Crystals that contain aluminium: volume per atom, density and formation energy

The following volume per atom, density and formation energy of 16 crystals that contain aluminium come from calculations I ran in CP2K 2026.2 with PBEsol. I did not calculate the mean atomic mass. It follows from the chemical formula.

| crystal | volume per atom (Å³) | mean atomic mass (u) | density (g/cm³) | formation energy (eV/atom) |
|---|---|---|---|---|
| Al2B2PN3 (Amm2) | 9.98 | 18.6 | 3.090 | −0.546 |
| AlGa3In6P10 (C2) | 23.52 | 61.7 | 4.359 | −0.290 |
| AlIn3As4 (P-43m) | 27.42 | 83.9 | 5.081 | −0.237 |
| AlInSbP (R3m) | 27.74 | 73.6 | 4.408 | −0.191 |
| Al2GaAs2P (P3m1) | 22.47 | 50.8 | 3.750 | −0.428 |
| Ta2VAl9 (Fmmm) | 15.43 | 54.6 | 5.882 | −0.295 |
| Al2GaInO6 (P-3m1) | 10.41 | 33.5 | 5.336 | −2.335 |
| AlCd2AuSe4 (I-42m) | 26.41 | 95.6 | 6.009 | −0.495 |
| AlGa3Sb2N2 (Pmm2) | 18.90 | 63.5 | 5.574 | −0.060 |
| LiAlO2 (P4_12_12) | 10.62 | 16.5 | 2.578 | −2.743 |
| Al5NiCu (Cm) | 14.47 | 36.7 | 4.214 | −0.217 |
| Al2In4B2Sb3As5 (C2) | 25.40 | 79.7 | 5.209 | 0.048 |
| MnAl2RePb2 (P-4m2) | 19.86 | 118.3 | 9.887 | 0.248 |
| Al3Rh (R-3m) | 15.22 | 46.0 | 5.013 | −0.365 |
| AlSe (rock salt) | 20.11 | 53.0 | 4.375 | −0.477 |
| TiTaAl2 (Pmmm) | 16.17 | 70.7 | 7.260 | −0.317 |

The formation energy ranges from −2.743 eV/atom for LiAlO2 to 0.248 eV/atom for MnAl2RePb2. Where the mean atomic mass is higher, the formation energy tends to be higher too. AlCd2AuSe4 goes against this. Its mean atomic mass is higher than that of Al5NiCu (95.6 u against 36.7 u), yet its formation energy is lower (−0.495 eV/atom against −0.217 eV/atom).